Cadmium-doped crystals: change in volume per atom, density of states near the Fermi level and distance to the site's neighbours

Listed: 6 cadmium-doped crystals, with their change in volume per atom, density of states near the Fermi level and distance to the site's neighbours from r2SCAN calculations in the unnamed plane-wave code.

```
crystal,crystal structure,defect,change in volume (%),DOS within 0.4 eV of the Fermi level (states/eV per atom),mean distance to neighbours (Å)
CoSi2,fluorite,"Cd-doped, cell of 48 atoms",2.76,0.30,2.5960
NbN,NiAs type,"Cd-doped, cell of 36 atoms",1.04,0.26,2.3288
AlRu,CsCl type,"Cd-doped, cell of 32 atoms",1.47,0.64,2.7274
Au,I4/mmm,"Cd-doped, cell of 36 atoms",0.29,0.27,2.9225
WSi2,I4/mmm,"Cd-doped, cell of 48 atoms",1.44,0.19,2.7179
GaInSb2,R3m,"Cd-doped, cell of 32 atoms",-0.44,0.15,2.7643
```

The density of states near the Fermi level is highest for Cd-doped AlRu (0.64 states/eV per atom) and lowest for Cd-doped GaInSb2 (0.15 states/eV per atom). Crystals with a higher density of states near the Fermi level mostly have a larger change in volume per atom as well. Counterexample: Cd-doped Au and Cd-doped WSi2. Density of states near the Fermi level: 0.27 states/eV per atom and 0.19 states/eV per atom. Change in volume per atom: 0.29 % and 1.44 %. So Cd-doped Au has the higher density of states near the Fermi level and yet the smaller change in volume per atom.